Crystals of four elements: mean nearest-neighbour distance, density and formation energy

The 15 crystals of four elements in this table are compared by mean nearest-neighbour distance, density and formation energy. The calculations used PBEsol and were run in VASP.

```
crystal	mean nearest-neighbour distance (Å)	density (g/cm³)	formation energy (eV/atom)
In2CuAuSn4 (P-3m1)	2.78	8.21	-0.048
TiCo6Si3Ge3 (P3m1)	2.37	7.53	-0.509
Zr6InCoSb (P-62m)	2.79	7.52	-0.455
Tl2BiSbS4 (C2/m)	2.86	7.07	-0.382
HfSiGe2O8 (Pm)	1.87	6.81	-2.427
SrNiCuAs2 (I-4m2)	2.57	6.77	-0.611
Al4CoNi2Rh (Pmmm)	2.48	6.69	-0.748
Cd3HgTe3S (Cm)	2.68	6.21	-0.333
In2CuAgTe4 (I-4)	2.64	6.05	-0.221
LaZnPO (R-3m)	2.40	5.82	-1.937
La2Ti3MnO10 (I-4m2)	1.97	5.38	-3.123
ZrNbGe2O6 (Pmm2)	1.99	5.26	-2.123
YSc2AlN4 (C2)	2.15	4.78	-1.715
YSc2BN4 (Pmmm)	2.08	4.74	-1.023
YSc3Al2N6 (Pmm2)	2.14	4.60	-1.657
```

The mean nearest-neighbour distance ranges from 1.87 Å for HfSiGe2O8 to 2.86 Å for Tl2BiSbS4. There is a general tendency for the mean nearest-neighbour distance to be larger where the formation energy is higher. In2CuAgTe4 and Zr6InCoSb run against this tendency. Although the formation energy of In2CuAgTe4 is higher, -0.221 eV/atom as against -0.455 eV/atom, its mean nearest-neighbour distance (2.64 Å) is smaller than that of Zr6InCoSb (2.79 Å). A further case is given by YSc2BN4, whose formation energy is -1.023 eV/atom and thus higher than that of LaZnPO (-1.937 eV/atom). Its mean nearest-neighbour distance, however, is smaller: 2.08 Å for YSc2BN4 against 2.40 Å for LaZnPO.

Such calculations leave open whether all these crystals can be made. Several of them exist only on paper.